Using VASP 6.6.1 and LDA, we obtained the mean nearest-neighbour distance and density of 10 crystals that contain mercury, listed in the table that follows.

```
crystal,mean nearest-neighbour distance (Å),density (g/cm³)
MgHgTe2 (P-4m2),2.769,6.038
ZnHgTeS (P3m1),2.431,6.836
Cu2HgSnTe4 (I-4),2.586,6.917
TiHg2Se4 (I-4),2.460,7.117
Na2Hg2SeC (P-6m2),2.645,7.156
ZnHg6S7 (I-4m2),2.482,7.423
Hg6TeSe5 (R3),2.645,8.226
CoHgPd2O4 (C2/m),1.921,9.031
CdHgO2 (P4/nmm),2.331,10.804
MnHg (CsCl type),2.750,13.255
```

The mean nearest-neighbour distance is largest for MgHgTe2 (2.769 Å) and smallest for CoHgPd2O4 (1.921 Å). Comparing the density with the mean nearest-neighbour distance, no clear trend emerges across these crystals.

The densities here are likely slightly too high, since LDA usually gives volumes a little smaller than measured.